**Calculated lattice parameter c, minimum direct gap and volume per atom, crystals of space group P4/mmm that contain nitrogen**

For 6 crystals of space group P4/mmm that contain nitrogen, the lattice parameter c, minimum direct gap and volume per atom were calculated with r2SCAN+rVV10 using VASP 6.6.1. The results are tabulated below. The mean atomic mass in the table was not calculated in these runs. It follows from the formula.

| crystal | c (Å) | minimum direct gap (eV) | volume per atom (Å³) | mean atomic mass (u) |
|---|---|---|---|---|
| LaMgNO | 4.670 | 1.1 | 15.2 | 48 |
| MgScNO | 4.361 | 1.3 | 10.5 | 25 |
| LuMgNO | 4.460 | 1.3 | 11.8 | 57 |
| ScInN2 | 4.612 | 1.4 | 12.0 | 47 |
| YMgNO | 4.508 | 1.5 | 12.6 | 36 |
| InAlN2 | 4.405 | 3.1 | 10.7 | 42 |

At the top of the range for volume per atom stood LaMgNO with 15.2 Å³, and at the bottom stood MgScNO with 10.5 Å³. The table showed a tendency for the volume per atom to be larger in crystals whose lattice parameter c was larger. ScInN2 and YMgNO were one exception. Although ScInN2 had the larger lattice parameter c (4.612 Å, against 4.508 Å for YMgNO), its volume per atom of 12.0 Å³ was smaller than the 12.6 Å³ of YMgNO.